**Calculated density, volume per atom and formation energy of crystals of space group Cmmm that contain nitrogen**

The table lists the density, volume per atom and formation energy of 9 crystals of space group Cmmm that contain nitrogen, calculated with SevenNet-l3i5 in SevenNet 0.13.0. Only the mean atomic mass is not a calculated value. It is derived from the formula.

```
crystal    density (g/cm³)  volume per atom (Å³)  formation energy (eV/atom)  mean atomic mass (u)
TaBiN2Cl2              7.2                  18.8                       -0.54                  81.5
HfTiN                  9.5                  14.0                       -1.30                  80.1
NbBiN2Cl2              5.8                  19.2                       -0.42                  66.8
Sr4MgZnN4              4.1                  20.0                       -0.55                  49.6
Sc2GaInN4              6.0                  11.5                       -0.88                  41.3
Sc3InN4                5.3                  12.0                       -1.37                  38.2
Sc2AlInN4              5.4                  11.1                       -1.13                  36.0
Ti3CrC2N2              5.3                   9.6                       -1.07                  31.0
ScAlGaN3               5.0                  10.1                       -0.99                  30.6
```

At the two ends of the density range are HfTiN, with 9.5 g/cm³, and Sr4MgZnN4, with 4.1 g/cm³. The density mostly follows the mean atomic mass. A crystal whose mean atomic mass is higher usually also has a higher density. Compare Sr4MgZnN4 and Sc2AlInN4: the mean atomic mass of Sr4MgZnN4 is higher (49.6 u against 36.0 u), while its density of 4.1 g/cm³ is lower than the 5.4 g/cm³ of Sc2AlInN4. Sr4MgZnN4 has the heavier atoms but still the lower density. The reason is its volume per atom of 20.0 Å³, against 11.1 Å³ for Sc2AlInN4. Density is mass over volume, and here the volume difference dominates. Similar mean atomic masses do not imply similar densities: TaBiN2Cl2 and HfTiN have mean atomic masses of 81.5 u and 80.1 u but densities of 7.2 g/cm³ and 9.5 g/cm³.